Crystals that contain aluminium: longitudinal speed of sound and volume per atom

The table below covers 14 crystals that contain aluminium. The longitudinal speed of sound and volume per atom in it were calculated with SevenNet-l3i5, using SevenNet. Unlike the other values, the mean atomic mass doesn't come from a calculation. The formula fixes it.

| crystal | structure | longitudinal speed of sound (km/s) | volume per atom (Å³) | mean atomic mass (u) |
|---|---|---|---|---|
| Ba2AlAs | Amm2 | 3.1 | 34.782 | 94.14 |
| AlIn4SbAs4 | Cm | 3.9 | 29.699 | 90.77 |
| Al2In4As5P | Cm | 4.4 | 27.035 | 76.57 |
| AlGa3In2As6 | P3m1 | 4.3 | 25.734 | 76.28 |
| Al3NiIrRu | P4mm | 5.5 | 13.233 | 72.15 |
| Al2GaIn5P8 | Fmm2 | 5.3 | 24.301 | 59.10 |
| Al2Cu2Rh | R3m | 5.6 | 13.806 | 56.79 |
| AlCoNi | half-Heusler | 5.5 | 13.369 | 48.20 |
| AlInS3 | P6_3/mmc | 5.6 | 21.225 | 47.60 |
| YAlGa2O6 | R3 | 6.8 | 10.841 | 35.13 |
| Sc2AlInO6 | R3 | 7.6 | 11.343 | 32.77 |
| Li2Al3AuO6 | C2/m | 6.4 | 10.541 | 32.32 |
| Mg2Sc3AlO8 | R-3m | 8.3 | 11.633 | 24.18 |
| MgAl4CuO8 | F-43m | 8.5 | 9.759 | 23.13 |

- There's a tendency here in the other direction. Where the longitudinal speed of sound is higher, the mean atomic mass is usually lower.
- If you compare Al2In4As5P with AlGa3In2As6, it goes against the trend. Al2In4As5P has the higher longitudinal speed of sound (4.4 km/s against 4.3 km/s), and still its mean atomic mass (76.57 u) is higher than that of AlGa3In2As6 (76.28 u).
- The 5 crystals that contain oxygen have a mean longitudinal speed of sound of 7.5 km/s, and the rest have one of 4.8 km/s.